**Shear modulus and electron–phonon coupling constant of crystals of space group Pmmm**

Here are 14 crystals of space group Pmmm. The columns show shear modulus and electron–phonon coupling constant. These are calculated values. The method is PBEsol, and the program is the unnamed code.

| crystal | shear modulus (GPa) | electron–phonon coupling λ |
|---|---|---|
| HfTa3C4 | 227.5 | 0.67 |
| PtIrWMo | 193.7 | 0.43 |
| RhIrWMo | 185.8 | 0.33 |
| ZrHf3N4 | 168.2 | 0.69 |
| IrRuWMo | 168.0 | 0.56 |
| CoNiW2 | 133.1 | 0.29 |
| CoNiMo2 | 125.1 | 0.31 |
| Al4CoNi2Ir | 88.8 | 0.23 |
| Al4CoNi2Rh | 83.6 | 0.23 |
| Al4CoNi2Cu | 74.6 | 0.30 |
| TiTaAl2 | 71.3 | 0.46 |
| TiCu2Mo | 60.8 | 0.83 |
| Ta2CoNi | 58.8 | 0.65 |
| Ag3Pt | 44.5 | 0.15 |

The shear modulus and the electron–phonon coupling constant show no clear relation in this table. 3 of the crystals contain tantalum. Their mean electron–phonon coupling constant is 0.59. For the others it is 0.40. TiCu2Mo has the largest electron–phonon coupling constant in the table, at 0.83. Ag3Pt has the smallest, at 0.15.